Crystals of space group Fd-3m compared by lattice parameters a

The table lists the lattice parameters a of 9 crystals of space group Fd-3m, calculated with PBEsol in VASP 6.6.1. The mean atomic masses are determined by the formulas, not by the calculations.

```
crystal   mean atomic mass (u)  a (Å)
As2O3                     39.6  10.93
Sb2O3                     58.3  10.98
Si3N4                     20.0   7.75
Ti2C                      35.9   8.55
CsGa                     101.3   8.10
KZn                       52.2   7.80
La2Hf2O7                  67.9  10.68
Y2Ti2O7                   35.0  10.05
NaAg                      65.4   6.89
```

No crystal in the table exceeds the lattice parameter a of Sb2O3, which is 10.98 Å, and none falls below that of NaAg, which is 6.89 Å. Knowing the lattice parameter a of a crystal in this table does not allow a useful estimate of its mean atomic mass. Averaged over the 4 crystals that contain oxygen, the lattice parameter a is 10.66 Å, compared with 7.82 Å for the rest.